Crystals that contain iodine: band gap and volume per atom

Each of the 14 crystals that contain iodine below appears with its band gap and volume per atom, computed with TPSS in VASP.

| crystal | band gap (eV) | volume per atom (Å³) |
|---|---|---|
| LiI (rock salt) | 4.4 | 25.99 |
| MgAlSe2I (P2/m) | 1.3 | 28.06 |
| Na2IBr (P4/mmm) | 4.1 | 31.35 |
| NaI (rock salt) | 3.9 | 34.47 |
| Cs2PdI2Br4 (I4/mmm) | 0.8 | 38.19 |
| TlGeI3 (cubic perovskite) | 0.5 | 39.70 |
| KGeI3 (cubic perovskite) | 0.6 | 40.87 |
| Rb2TeI6 (Fm-3m) | 1.5 | 47.61 |
| BaI2 (fluorite) | 3.9 | 48.16 |
| BaPbPI (Pmm2) | 0.2 | 49.09 |
| BaPbAsI (Pmm2) | 0.2 | 51.53 |
| CsPbI3 (cubic perovskite) | 1.6 | 52.44 |
| CsSrI3 (cubic perovskite) | 4.0 | 54.80 |
| CsBaI3 (cubic perovskite) | 4.0 | 63.34 |

At 63.34 Å³, the volume per atom of CsBaI3 is the largest in the table, while LiI has the smallest, 25.99 Å³. No clear connection between volume per atom and band gap appears in these data. With almost equal volume per atom, 47.61 Å³ for Rb2TeI6 and 48.16 Å³ for BaI2, the two differ clearly in band gap: 1.5 eV against 3.9 eV. Averaged over the 4 crystals that contain barium, the volume per atom is 53.03 Å³, compared with 39.35 Å³ for the rest.